Each row of the table is one of 15 crystals of the CsCl type. The columns give Drude plasma energy and Fermi velocity, calculated with PBEsol and the program FLEUR MaX-R8.1.

```
crystal,Drude plasma energy (eV),mean Fermi velocity (×10⁵ m/s)
ZnCu,9.74,13.5
MgAg,8.51,12.7
ScPt,7.31,7.7
LuAu,5.90,7.3
CaCd,6.15,7.1
WMo,7.70,6.4
YCu,5.22,5.8
AlRu,7.86,5.6
ScCu,5.25,4.9
YRh,4.28,4.9
AlIr,4.35,4.6
ScAl,3.49,4.5
ScAg,5.02,4.4
NiRu,7.45,4.2
TiAl,4.33,2.7
```

Next we compare the Drude plasma energy with the Fermi velocity. Crystals with a higher Drude plasma energy mostly have a higher Fermi velocity as well. An example against the trend is NiRu compared with YCu. With 7.45 eV against 5.22 eV, NiRu has the higher Drude plasma energy. Its Fermi velocity, however, is lower: 4.2 ×10⁵ m/s against 5.8 ×10⁵ m/s. Next, compare AlRu with LuAu. This comparison also goes against the tendency. The Drude plasma energy is 7.86 eV for AlRu and 5.90 eV for LuAu, so the Drude plasma energy of AlRu is higher. The Fermi velocity is 5.6 ×10⁵ m/s for AlRu and 7.3 ×10⁵ m/s for LuAu. Thus the Fermi velocity of AlRu is lower than that of LuAu. For ZnCu the Drude plasma energy is 9.74 eV, the highest value in the table. For ScAl it is 3.49 eV, the lowest value.